# Calculated maximum atomic spin moment and gap between filled and empty levels for point defects in crystals that contain oxygen

The table below lists the maximum atomic spin moment and gap between filled and empty levels of 12 point defects in crystals that contain oxygen, all calculated with TM in VASP. Before these calculations, all structures had been relaxed using HSE06.

```
crystal    crystal structure                      defect  max. spin moment of an atom (μB)  gap between filled and empty levels (eV)
Y2O3                    C2/m  Nb-doped, cell of 30 atoms                             0.009                                      0.65
BaLa2PdO5             P4/mbm   P-doped, cell of 36 atoms                             0.250                                      0.18
SiO2                P4_12_12   H-doped, cell of 48 atoms                             0.280                                      1.78
Si2N2O                Cmc2_1                    8.33% Sb                             0.335                                      0.94
PbTiO3                P2_1/m  Bi-doped, cell of 30 atoms                             0.342                                      0.44
ZrO2                P4_2/nmc  Au-doped, cell of 48 atoms                             0.363                                      0.63
LiNbO3                   R3c  In-doped, cell of 40 atoms                             0.445                                      0.45
Ba2LaTaO6                R-3   N-doped, cell of 30 atoms                             0.512                                      0.75
NbAlO4                  C2/m  Sn-doped, cell of 36 atoms                             0.609                                      0.35
MgAl2O4                 Cmcm  Ni-doped, cell of 70 atoms                             0.800                                      0.89
Y2Si2O7                 C2/m   V-doped, cell of 33 atoms                             0.899                                      0.58
ZrSiO4              I4_1/amd   V-doped, cell of 48 atoms                             0.990                                      1.28
```

There is no clear trend linking the maximum atomic spin moment to the gap between filled and empty levels in this set. The mean gap between filled and empty levels is 1.15 eV for the 4 crystals that contain silicon and 0.54 eV for all the others.